### Results for point defects in crystals that contain lanthanum: change in volume per atom and density of states near the Fermi level

For 15 point defects in crystals that contain lanthanum, the change in volume per atom and density of states near the Fermi level were calculated with r2SCAN, using the unnamed code. The results are collected in the following table.

```
crystal    crystal structure                                         defect  change in volume (%)  DOS within 0.4 eV of the Fermi level (states/eV per atom)
LaCuO3                  R-3c                                         25% Cd                 6.067                                                       0.26
LaTiO3                  Pnma                                        8.33% F                 1.659                                                       0.52
LaY                     P3m1                                        7.14% K                 1.653                                                       1.43
LaPd2As2              I4/mmm                     Au-doped, cell of 25 atoms                 1.105                                                       0.32
LaAl3Ag                 I4mm                     Sn-doped, cell of 45 atoms                 0.809                                                       0.28
LaHg                  P4/mmm  25% Cd, +3% biaxial strain in the (001) plane                 0.671                                                       1.09
LaCu7O12                Im-3                     Zn-doped, cell of 40 atoms                 0.644                                                       0.35
LaRu3Si2              P6/mmm                                       16.7% Ga                 0.583                                                       0.74
LaMgGa                 P-62m                     Sn-doped, cell of 27 atoms                 0.108                                                       0.51
LaIrGe3                 I4mm                                       6.67% Ga                -0.014                                                       0.29
La5Sn3              P6_3/mcm                                       8.33% Ga                -0.586                                                       0.90
La3Sc                   Imm2                                       11.1% Hf                -0.731                                                       1.54
LaNiO3                  R-3c                      Y-doped, cell of 40 atoms                -0.889                                                       0.12
LaNiAuSn2               Cmme                     As-doped, cell of 30 atoms                -1.104                                                       0.40
La2SbTe3              P4/nmm                                        8.33% P                -1.910                                                       0.24
```

The values of the change in volume per atom spanned the range between La2SbTe3 with 8.33% P, with -1.910 %, and LaCuO3 with 25% Cd, with 6.067 %. The density of states near the Fermi level and the change in volume per atom did not show any clear connection here.